This table summarizes band gap, density and mean nearest-neighbour distance of 15 crystals of space group I-42m, as computed at the PBEsol level with VASP. No calculation enters the mean atomic mass, which is fixed by the formula.

| crystal | band gap (eV) | density (g/cm³) | mean atomic mass (u) | mean nearest-neighbour distance (Å) |
|---|---|---|---|---|
| Na2CaSiO4 | 3.79 | 2.936 | 22.3 | 1.8933 |
| MgZn3S4 | 2.35 | 3.614 | 43.6 | 2.3373 |
| CdAu2SnS4 | 0.00 | 6.635 | 94.2 | 2.4693 |
| Mn4CoNiCu2Sb4 | 0.00 | 7.741 | 79.3 | 2.5213 |
| Ga2CuAgSe4 | 0.00 | 5.678 | 78.3 | 2.4205 |
| Ga4Bi2SbP | 0.00 | 6.397 | 106.2 | 2.5105 |
| Mg2AlCuS4 | 2.07 | 2.747 | 33.4 | 2.3147 |
| MgZn3Te4 | 1.41 | 5.184 | 91.4 | 2.6494 |
| AlCu2AgTe4 | 0.00 | 5.951 | 96.5 | 2.5645 |
| ZnAu2GeS4 | 0.00 | 6.612 | 82.5 | 2.3264 |
| AlGaIn10N12 | 0.00 | 6.671 | 58.9 | 2.1005 |
| Al4Bi2SbP | 0.52 | 5.043 | 84.8 | 2.5227 |
| CaSc2ZrO6 | 2.67 | 4.378 | 31.7 | 2.1108 |
| ZrZnAg2Se4 | 0.90 | 5.600 | 86.0 | 2.5050 |
| MgGa2SiAs4 | 0.69 | 4.420 | 61.4 | 2.4157 |

In general, mean nearest-neighbour distance and mean atomic mass rise together in this set. An exception is Mn4CoNiCu2Sb4, whose mean nearest-neighbour distance of 2.5213 Å exceeds that of CdAu2SnS4 (2.4693 Å), yet whose mean atomic mass (79.3 u) is lower than that of CdAu2SnS4 (94.2 u).

MgZn3Te4 and Ga4Bi2SbP also deviate from this trend. Although MgZn3Te4 has the larger mean nearest-neighbour distance (2.6494 Å against 2.5105 Å for Ga4Bi2SbP), its mean atomic mass is lower, at 91.4 u compared with 106.2 u. Mean nearest-neighbour distances range from 1.8933 Å for Na2CaSiO4 to 2.6494 Å for MgZn3Te4. With a mean nearest-neighbour distance of 2.3373 Å, MgZn3S4 is close to ZnAu2GeS4 (2.3264 Å). Their mean atomic masses, however, are 43.6 u and 82.5 u.